We calculated the formation energy, density and mean nearest-neighbour distance of 12 crystals that contain oxygen with MACE-MPA-0. The calculations used MACE. The table gives the results. Mean atomic masses are taken from the formula alone.

```
crystal            structure  formation energy (eV/atom)  density (g/cm³)  mean nearest-neighbour distance (Å)  mean atomic mass (u)
Na2NbCuO4              P-6m2                     -1.7093             4.02                                 2.05                 33.30
Mg2ZrSnO6              Fm-3m                     -2.1303             4.36                                 2.19                 35.45
Nb2O5                     Cm                     -2.6576             4.65                                 1.94                 37.97
ZrTiGe2O8                 P2                     -2.5044             4.73                                 1.93                 34.36
MgZn3O4                 P3m1                     -1.8708             4.78                                 2.00                 35.56
Sc2AlInO6                 R3                     -3.0192             4.79                                 2.00                 32.77
ScAgO3      cubic perovskite                     -0.8640             5.19                                 2.17                 40.16
LaYIn2O6              P4/mmm                     -2.1988             6.40                                 2.25                 55.35
MgZn3Cd2O6                Pm                     -1.5020             6.45                                 2.09                 45.10
HgGeH2O4              Pmc2_1                     -1.1383             6.86                                 1.44                 42.40
LuTaGe2O6             P4/mmm                     -2.0974             7.04                                 2.14                 59.72
IrO2                  rutile                     -0.9358            11.17                                 1.98                 74.74
```

The density ranges from 4.02 g/cm³ for Na2NbCuO4 to 11.17 g/cm³ for IrO2. In most cases, a higher mean atomic mass goes with a higher density. Compare Mg2ZrSnO6 with Sc2AlInO6. The mean atomic mass of Mg2ZrSnO6 is higher, at 35.45 u against 32.77 u. But its density is lower, at 4.36 g/cm³ against 4.79 g/cm³. Mg2ZrSnO6 has heavier atoms than Sc2AlInO6, yet a lower density. Its volume per atom of 13.5 Å³, against 11.4 Å³ for Sc2AlInO6, accounts for this.